Band gaps for a set of crystals that contain selenium

Calculated band gaps are tabulated for 10 crystals that contain selenium. Calculations were done with LDA in Quantum ESPRESSO. Prior to these calculations, all structures had been relaxed with rev-vdW-DF2. Mean atomic masses are taken from the formulas, not from the calculations.

```json
[
  {"crystal": "TaWSe2S2 (P3m1)", "band gap (eV)": 0.00, "mean atomic mass (u)": 97.81},
  {"crystal": "Pb2SeS (P4/nmm)", "band gap (eV)": 0.24, "mean atomic mass (u)": 131.36},
  {"crystal": "SnPbSeS (Amm2)", "band gap (eV)": 0.58, "mean atomic mass (u)": 109.24},
  {"crystal": "PtSnSe4 (P2/c)", "band gap (eV)": 0.00, "mean atomic mass (u)": 104.95},
  {"crystal": "WTeSe (P6_3mc)", "band gap (eV)": 0.73, "mean atomic mass (u)": 130.14},
  {"crystal": "Ge7SnSe6S2 (Pm)", "band gap (eV)": 0.55, "mean atomic mass (u)": 72.82},
  {"crystal": "HfPtSe4 (P2_1/m)", "band gap (eV)": 0.45, "mean atomic mass (u)": 114.91},
  {"crystal": "SnSe (rock salt)", "band gap (eV)": 0.00, "mean atomic mass (u)": 98.84},
  {"crystal": "GeSnSeS (Pm)", "band gap (eV)": 0.52, "mean atomic mass (u)": 75.59},
  {"crystal": "WMoSe2S2 (P3m1)", "band gap (eV)": 0.76, "mean atomic mass (u)": 83.64}
]
```

No clear relation between the band gap and the mean atomic mass is seen in this table.